The following table gives calculated values for 12 crystals of space group Pmmm: the degree of spin polarisation near the Fermi level, density of states near the Fermi level and maximum atomic spin moment, obtained with PBEsol in FLEUR MaX-R8.1. Before these calculations, the structures had been relaxed with LDA.

| crystal | degree of spin polarisation (%) | DOS within 0.2 eV of the Fermi level (states/eV per atom) | max. spin moment of an atom (μB) |
|---|---|---|---|
| TiMn2AuO4 | 64 | 0.2 | 4.184 |
| Fe2CoNi2Pd3 | 54 | 0.6 | 2.967 |
| Fe2Ni2Pd3Rh | 38 | 0.8 | 3.085 |
| Mn2FeAuO4 | 45 | 0.8 | 4.102 |
| Fe2Ni2Pd3Ir | 27 | 0.9 | 3.040 |
| MnFe2Ni2Pd3 | 4 | 0.9 | 2.787 |
| FeNi2Pt | 51 | 1.0 | 2.793 |
| Co4Ni3Cu | 72 | 1.1 | 1.692 |
| FeCoNi4Pt2 | 65 | 1.2 | 2.907 |
| CoNi4PdPt2 | 55 | 1.3 | 1.838 |
| Fe2CoNi | 29 | 1.5 | 2.003 |
| CoNi4Pt2Ru | 29 | 1.5 | 1.704 |

No crystal in the table has a degree of spin polarisation near the Fermi level above that of Co4Ni3Cu, which is 72 %, and none has one below that of MnFe2Ni2Pd3, which is 4 %. Comparing the degree of spin polarisation near the Fermi level with the density of states near the Fermi level, no clear pattern appears in these data.